In MACE, with MACE-MPA-0, the substitution energy, change in volume per atom and distance to the site's neighbours were calculated for 10 boron-doped crystals that contain carbon, and the table reports the results.

| crystal | crystal structure | defect | substitution energy (eV) | change in volume (%) | mean distance to neighbours (Å) |
|---|---|---|---|---|---|
| HfTa4NbC6 | P2/m | B-doped, cell of 24 atoms | −0.14 | 0.764 | 2.26 |
| Si4SnC | P3m1 | B-doped, −1.6% biaxial strain in the (0001) plane, cell of 24 atoms | −0.60 | 0.177 | 2.14 |
| Si3C | P3m1 | B-doped, cell of 36 atoms | −0.40 | 0.342 | 1.99 |
| SiC | P6_3mc | B-doped, −1% biaxial strain in the (0001) plane, cell of 32 atoms | 1.79 | 0.394 | 1.91 |
| TiSi4C5 | Cm | B-doped, cell of 30 atoms | 1.88 | −2.288 | 1.76 |
| ZrHfCN | R3m | B-doped, cell of 28 atoms | 1.14 | 0.921 | 2.34 |
| MgZrInC | P-6m2 | B-doped, cell of 32 atoms | 0.86 | 0.718 | 2.34 |
| Ta4NbC4 | I4/m | B-doped, cell of 36 atoms | 0.28 | 0.598 | 2.24 |
| ScTaC2 | R-3m | B-doped, cell of 28 atoms | 1.22 | 0.941 | 2.32 |
| Ta3AlC2 | P6_3/mmc | B-doped, cell of 48 atoms | 0.24 | 0.532 | 2.22 |

Across this set, the substitution energy does not follow the change in volume per atom in any clear way. The substitution energy ranges from −0.60 eV for B-doped Si4SnC to 1.88 eV for B-doped TiSi4C5. For the defects, which are neutral, the energies assume that atoms are exchanged with the pure elements.